**Values of Poisson's ratio and elastic constant C12 for crystals of space group I4/mmm**

Listed are 18 crystals of space group I4/mmm with their Poisson's ratio and elastic constant C12, each calculated with PBEsol in the unnamed plane-wave code.

| crystal | Poisson's ratio | C12 (GPa) |
|---|---|---|
| CaCu2S2 | 0.412 | 38.6 |
| NiAuSn | 0.397 | 98.3 |
| Cu2Sn | 0.395 | 104.4 |
| NbPt2 | 0.377 | 283.3 |
| AlNi2 | 0.372 | 186.2 |
| Ti3Pd2 | 0.342 | 134.4 |
| CsAgO | 0.337 | 17.2 |
| Sc2FeGe2Sn4 | 0.333 | 64.0 |
| SrCu2S2 | 0.333 | 32.6 |
| VCo2Si2 | 0.324 | 156.0 |
| TiMo8 | 0.307 | 158.2 |
| BaCu2S2 | 0.303 | 31.6 |
| BaNbSb2 | 0.281 | 65.2 |
| VRh8 | 0.258 | 119.1 |
| TiIr3 | 0.254 | 236.5 |
| Ba2Sb | 0.243 | 9.1 |
| ThAl8Fe4 | 0.221 | 51.9 |
| Ti3VC4 | 0.210 | 126.9 |

Across these crystals, the Poisson's ratio gives no clear indication of the elastic constant C12. Ti3Pd2 and CsAgO have nearly the same Poisson's ratio, 0.342 and 0.337, but clearly different values of elastic constant C12, 134.4 GPa and 17.2 GPa. The elastic constant C12 decreases at each step of the series CaCu2S2 38.6 GPa, SrCu2S2 32.6 GPa, BaCu2S2 31.6 GPa, where a single element moves down its group.